The effective electron mass and band gap in this table belong to 14 crystals that contain zinc and result from calculations with PBE in SIESTA. All calculations use geometries relaxed beforehand with r2SCAN.

```
crystal              electron mass (mₑ)  band gap (eV)
Mg3Zn2Cd3O8 (Pmm2)                0.202          0.978
Mg3Zn3SeS5 (P3m1)                 0.202          2.092
Zn2TeSe (Pm)                      0.095          1.162
MgZnO2 (Pmmn)                     0.268          2.205
MgZnCd6Hg2Se10 (P1)               0.057          0.534
Mg4ZnCdO6 (Pm)                    0.283          2.519
ZnCdW2O8 (P2)                     1.759          2.955
Zn4CdS5 (P3m1)                    0.200          1.663
ZnCd5Te6 (P31m)                   0.070          0.852
Mg5ZnTe6 (P31m)                   0.168          2.306
MgZnSi2O6 (C2/c)                  0.467          4.343
Zn2CdSe3 (P3m1)                   0.094          0.964
Cs2ZnPbBr6 (P4/mmm)               0.351          1.115
ZnCd3HgSe5 (Cm)                   0.044          0.408
```

As the band gap rises, the effective electron mass tends to rise too. Mg5ZnTe6 and Cs2ZnPbBr6 go against the tendency. The band gap of Mg5ZnTe6 is larger (2.306 eV, compared with 1.115 eV), and still its effective electron mass is smaller: 0.168 mₑ compared with 0.351 mₑ.

The effective electron mass ranges from 0.044 mₑ for ZnCd3HgSe5 up to 1.759 mₑ for ZnCdW2O8. Averaged over the 5 crystals that contain oxygen, the effective electron mass comes to 0.596 mₑ. The other crystals give a mean of 0.142 mₑ. These calculations do not tell us whether all of these crystals can be made. Some of them exist only on paper.